For 10 crystals that contain calcium, the table gives the band gap, density and volume per atom. These are calculated values, obtained with SCAN+rVV10 in VASP 6.6.1. Unlike the other columns, the mean atomic mass is taken from the formula rather than calculated.

| crystal | structure | band gap (eV) | density (g/cm³) | mean atomic mass (u) | volume per atom (Å³) |
|---|---|---|---|---|---|
| CaF2 | fluorite | 7.90 | 3.240 | 26.0 | 13.3 |
| CaHF | half-Heusler | 5.09 | 2.511 | 20.0 | 13.2 |
| CaO | rock salt | 4.14 | 3.382 | 28.0 | 13.8 |
| CaHF | P4_222 | 3.73 | 2.507 | 20.0 | 13.3 |
| CaHF | P4/nmm | 3.02 | 2.503 | 20.0 | 13.3 |
| SrCaTiPtO6 | I-4 | 1.40 | 6.636 | 46.7 | 11.7 |
| Ca2TiPtO6 | I4/m | 1.40 | 6.135 | 41.9 | 11.3 |
| CaHfN2 | I4_1/amd | 0.43 | 8.064 | 61.6 | 12.7 |
| Ca2MgAsN | P4/mmm | 0.00 | 3.372 | 38.7 | 19.0 |
| Ca2MgSbN | P4/mmm | 0.00 | 3.884 | 48.0 | 20.5 |

In general, crystals with a larger band gap have a lower mean atomic mass, although the relation is only approximate. One exception is CaF2, with a band gap of 7.90 eV and a mean atomic mass of 26.0 u, compared with CaHF (P4_222), with a band gap of 3.73 eV and a mean atomic mass of 20.0 u. Its band gap is larger, but its mean atomic mass is higher. A second exception is CaO against CaHF (P4/nmm): CaO has the larger band gap (4.14 eV against 3.02 eV), yet its mean atomic mass of 28.0 u is higher than the 20.0 u of CaHF (P4/nmm).